In UPET 0.3.1, with PET-OMat-S+D3(BJ), the volume per atom and density were calculated for 10 crystals that contain gallium, and the table reports the results. Mean atomic masses in the table follow directly from the formulas and are not results of the calculations.

| crystal | volume per atom (Å³) | mean atomic mass (u) | density (g/cm³) |
|---|---|---|---|
| GaAlN2 (R-3m) | 8.847 | 31.18 | 5.85 |
| Al2GaIn2N5 (Cm) | 12.529 | 42.34 | 5.61 |
| AlGa4In3N8 (R-3m) | 10.621 | 47.65 | 7.45 |
| AlGaIn2N4 (Fmm2) | 13.166 | 47.80 | 6.03 |
| Ga2SeS (P-3m1) | 23.011 | 62.62 | 4.52 |
| Al2GaInSb2P2 (Cm) | 25.553 | 68.00 | 4.42 |
| Ga6As5P (Cm) | 22.463 | 68.66 | 5.08 |
| AlGaIn3As3N2 (Cm) | 20.149 | 69.39 | 5.72 |
| GaIn3Sb3As (Aem2) | 31.711 | 106.80 | 5.59 |
| GaIn3Sb4 (P-43m) | 33.436 | 112.65 | 5.59 |

Taken over the whole table, a higher mean atomic mass is mostly found together with a larger volume per atom. An exception is Ga2SeS against AlGaIn3As3N2: Ga2SeS has the larger volume per atom of the two (23.011 Å³ against 20.149 Å³), yet its mean atomic mass of 62.62 u is lower than that of AlGaIn3As3N2 (69.39 u). The largest volume per atom in the table belongs to GaIn3Sb4 (33.436 Å³), the smallest to GaAlN2 (8.847 Å³). On average, the volume per atom is 30.233 Å³ for the 3 crystals that contain antimony and 15.827 Å³ for the rest.